Mean nearest-neighbour distance and surface energy for films with (110) faces

We calculated mean nearest-neighbour distance and surface energy for 16 films with (110) faces. The method was PET-OMat-S. The program was UPET. The results are listed below.

<table>
<tr><th>crystal</th><th>crystal structure</th><th>film</th><th>mean nearest-neighbour distance (Å)</th><th>surface energy (J/m²)</th></tr>
<tr><td>BN(110)</td><td>zinc blende</td><td>16.7 Å</td><td>1.542</td><td>2.788</td></tr>
<tr><td>SnPbO3(110)</td><td>Cmcm</td><td>9.3 Å</td><td>2.116</td><td>0.668</td></tr>
<tr><td>ZrTiN2(110)</td><td>P4/mmm</td><td>8.9 Å</td><td>2.136</td><td>1.040</td></tr>
<tr><td>HfNbCN(110)</td><td>P4/mmm</td><td>11.2 Å</td><td>2.183</td><td>1.202</td></tr>
<tr><td>Fe2CoPt(110)</td><td>Pmmm</td><td>8.5 Å</td><td>2.469</td><td>1.819</td></tr>
<tr><td>MgNiBi(110)</td><td>half-Heusler</td><td>4.4 Å</td><td>2.527</td><td>0.740</td></tr>
<tr><td>FeRu2Pb(110)</td><td>Heusler</td><td>4.4 Å</td><td>2.553</td><td>1.121</td></tr>
<tr><td>TiTaCoRu(110)</td><td>P4mm</td><td>8.7 Å</td><td>2.561</td><td>2.073</td></tr>
<tr><td>AlRu(110)</td><td>CsCl type</td><td>6.3 Å</td><td>2.579</td><td>2.110</td></tr>
<tr><td>RuMo(110)</td><td>CsCl type</td><td>6.6 Å</td><td>2.640</td><td>2.012</td></tr>
<tr><td>Mn2AlAu(110)</td><td>Pmmm</td><td>6.7 Å</td><td>2.669</td><td>1.230</td></tr>
<tr><td>Li2AgGe(110)</td><td>Heusler</td><td>8.7 Å</td><td>2.702</td><td>0.565</td></tr>
<tr><td>NbRh(110)</td><td>P4/mmm</td><td>8.0 Å</td><td>2.745</td><td>2.275</td></tr>
<tr><td>MgZrInRu(110)</td><td>P4mm</td><td>6.9 Å</td><td>2.778</td><td>1.276</td></tr>
<tr><td>InSe(110)</td><td>rock salt</td><td>8.4 Å</td><td>2.844</td><td>0.188</td></tr>
<tr><td>BaS(110)</td><td>rock salt</td><td>6.8 Å</td><td>3.150</td><td>0.700</td></tr>
</table>

The surface energies and the mean nearest-neighbour distances in this table are not clearly related. The surface energy ranges from 0.188 J/m² for InSe(110) to 2.788 J/m² for BN(110).